Band gap, effective electron mass and formation energy: calculated values for crystals of space group Cm that contain sulfur

This table gives calculated values of the band gap, effective electron mass and formation energy for 17 crystals of space group Cm that contain sulfur, obtained with PBEsol in VASP 6.6.1.

```
crystal,band gap (eV),electron mass (mₑ),formation energy (eV/atom)
Li4Nb4SO7,1.348,2.051,-2.324
CsK3SeS5,1.187,0.612,-0.833
Rb2KNaS6,1.298,0.602,-0.787
Mg5PbTeSe4S,1.417,0.435,-0.982
Mg3Pb3Se2S4,0.875,0.289,-0.911
Sn3TeSe4S,0.306,0.268,-0.305
Mg3CdS4,2.569,0.228,-1.220
RbKCu6S4,0.459,0.223,-0.500
HgPb4SeS4,0.425,0.213,-0.444
GaIn3Te2S4,1.567,0.209,-0.480
Mg2ZnCdSeS3,1.977,0.188,-1.011
Ag10P2S8I3Cl,0.988,0.178,-0.242
Ge3Te2S,0.437,0.178,-0.135
Ge3Sn2TeSe2S2,0.320,0.157,-0.273
Mg5HgTe5S,1.444,0.149,-0.780
Zn5CdTeSeS4,0.940,0.125,-0.665
Cd3HgS4,0.604,0.077,-0.507
```

Sorted by band gap, the crystals fall roughly into the reverse order by formation energy. A larger band gap usually comes with a lower formation energy. Compare GaIn3Te2S4 (band gap 1.567 eV, formation energy -0.480 eV/atom) with Mg3Pb3Se2S4 (band gap 0.875 eV, formation energy -0.911 eV/atom). The band gap is larger for GaIn3Te2S4, but the formation energy is higher, contrary to the tendency. The formation energy is highest for Ge3Te2S (-0.135 eV/atom) and lowest for Li4Nb4SO7 (-2.324 eV/atom).